# Calculated electron affinity and minimum direct gap of sheets that contain bromine

The table lists the electron affinity and minimum direct gap of 8 sheets that contain bromine, calculated with LDA in GPAW. Before these calculations, each structure was relaxed with rev-vdW-DF2.

```
crystal,form,electron affinity (eV),minimum direct gap (eV)
PbBr2,"turned 180°, Br over a deeper Br",4.379,2.548
CdPbBr4,2 layers,4.115,3.035
InBr,2 layers,3.358,1.577
AlTlBr4,2 layers,4.222,2.919
MoBr2O2,2 layers,5.888,0.955
Al2InTlBr8,2 layers,4.227,2.201
GePbPBr,single layer,4.785,0.937
GaSBr,2 layers,5.299,1.370
```

GePbPBr sits at the bottom in minimum direct gap with 0.937 eV. CdPbBr4 sits at the top with 3.035 eV. A larger electron affinity mostly goes with a smaller minimum direct gap in this table. Compare PbBr2 and InBr: electron affinity 4.379 eV against 3.358 eV, minimum direct gap 2.548 eV against 1.577 eV. Despite the larger electron affinity, PbBr2 has the larger minimum direct gap.